Calculated values of formation energy, volume per atom and Fermi velocity for crystals of three elements

The following table reports calculated formation energy, volume per atom and Fermi velocity for 8 crystals of three elements, obtained with vdW-DF-cx in VASP.

| crystal | structure | formation energy (eV/atom) | volume per atom (Å³) | mean Fermi velocity (×10⁵ m/s) |
|---|---|---|---|---|
| Pd2BiSb | P-6m2 | -0.3531 | 21.312 | 8.444 |
| Pd2SnBi | P-6m2 | -0.4083 | 21.002 | 7.745 |
| AgPd2Sn | P-6m2 | -0.1461 | 19.140 | 6.653 |
| Ti2SiGe | Pmmm | -0.5548 | 15.021 | 3.691 |
| TaWN2 | P3m1 | -0.4995 | 12.312 | 2.630 |
| AlGaNi2 | P4/mmm | -0.5455 | 11.870 | 7.007 |
| WMoN2 | P3m1 | -0.2696 | 11.593 | 3.687 |
| AlGaCo2 | P4/mmm | -0.4864 | 11.403 | 2.421 |

Values of the volume per atom span the interval between 11.403 Å³, found for AlGaCo2, and 21.312 Å³, found for Pd2BiSb. The Fermi velocity and the volume per atom are positively correlated: where the Fermi velocity is higher, the volume per atom is usually larger too. This trend is not without exceptions. AlGaNi2 has a higher Fermi velocity than Ti2SiGe (7.007 ×10⁵ m/s against 3.691 ×10⁵ m/s), yet its volume per atom is smaller (11.870 Å³ against 15.021 Å³). Averaged over the 3 crystals that contain palladium, the volume per atom is 20.485 Å³, against 12.440 Å³ for the others.